# Computed change in volume per atom and distance to the site's neighbours for point defects in crystals that contain molybdenum

For 15 point defects in crystals that contain molybdenum, the change in volume per atom and distance to the site's neighbours given here were obtained from PET-OMat-S+D3(BJ) calculations carried out with UPET.

| crystal | crystal structure | defect | change in volume (%) | mean distance to neighbours (Å) |
|---|---|---|---|---|
| WMo3Se2S6 | P3m1 | 25% N | −3.196 | 2.03 |
| Mo4Se5S3 | P3m1 | 20% P | −2.916 | 2.43 |
| W3MoS8 | Pmm2 | 12.5% P | −0.801 | 2.45 |
| W2Mo2Se7S | Cm | 25% V | −0.660 | 2.48 |
| Mo2TeSe2S | P3m1 | 12.5% As | −0.289 | 2.55 |
| WMoS4 | P-6m2 | In-doped, +3% biaxial strain in the (0001) plane, cell of 24 atoms | 0.112 | 2.55 |
| Mo4TeSe5S2 | P3m1 | 20% Cl | 0.131 | 2.59 |
| MoSeS | P3m1 | 8.33% Br | 0.263 | 2.60 |
| W3MoTe4Se4 | Pmm2 | 25% Bi | 0.754 | 2.87 |
| MoSe2 | P6_3/mmc | Bi-doped, +3% biaxial strain in the (0001) plane, cell of 24 atoms | 1.413 | 2.81 |
| Mo2Se3S | P3m1 | 25% Nb | 1.511 | 2.57 |
| WMoSeS3 | P3m1 | I-doped, cell of 24 atoms | 1.741 | 2.73 |
| SrMoO4 | I4_1/a | Ba-doped, cell of 48 atoms | 1.891 | 2.71 |
| WMoSe4 | P-6m2 | In-doped, cell of 24 atoms | 2.973 | 2.69 |
| WMoO4 | P-6m2 | 25% Cl | 12.575 | 2.51 |

- The change in volume per atom and the distance to the site's neighbours tend to rise together: where the change in volume per atom is larger, the distance to the site's neighbours is mostly larger too.
- This is not without exceptions. WMoO4 with 25% Cl, whose change in volume per atom of 12.575 % is larger than that of W3MoTe4Se4 with 25% Bi (0.754 %), has a distance to the site's neighbours of 2.51 Å, which is smaller than the 2.87 Å of W3MoTe4Se4 with 25% Bi.
- The distance to the site's neighbours ranges from 2.03 Å for WMo3Se2S6 with 25% N up to 2.87 Å for W3MoTe4Se4 with 25% Bi.
- For the 10 crystals that contain sulfur, the mean distance to the site's neighbours comes to 2.50 Å, and for the others to 2.72 Å.